# Calculated densities of states near the Fermi level for crystals that contain tungsten

Here we look at 12 crystals that contain tungsten. The table shows their densities of states near the Fermi level. We calculated these values with WC, using Quantum ESPRESSO. The crystal structures were relaxed before these calculations. This was done with another method, PBEsol. The column with the mean atomic mass needs no calculation. You can get it from the formula alone.

```
crystal  structure  mean atomic mass (u)  DOS within 0.2 eV of the Fermi level (states/eV per atom)
NbW           R-3m                138.37                                                      1.153
KLiWCl6      F-43m                 49.18                                                      0.969
WMo5          P2/m                110.60                                                      0.587
WMo3N2        Imm2                 83.28                                                      0.544
W4Mo          R-3m                166.26                                                      0.491
TiW3CN3       P3m1                 81.68                                                      0.441
NbW4          Fmmm                165.65                                                      0.416
TaW4          Fmmm                183.26                                                      0.395
TaW3CN3       P3m1                 98.31                                                      0.378
TaWN2         Imm2                 98.20                                                      0.338
WSiGe       P4/mmm                 94.85                                                      0.186
ReWO6       P4/mmm                 58.26                                                      0.165
```

The density of states near the Fermi level is highest for NbW. Its value is 1.153 states/eV per atom. The density of states near the Fermi level is lowest for ReWO6. Its value is 0.165 states/eV per atom. We looked for a connection between the density of states near the Fermi level and the mean atomic mass. In this table, none is clearly visible.

Calculations like these cannot tell us whether every one of these crystals can be made. Some of them exist only on paper.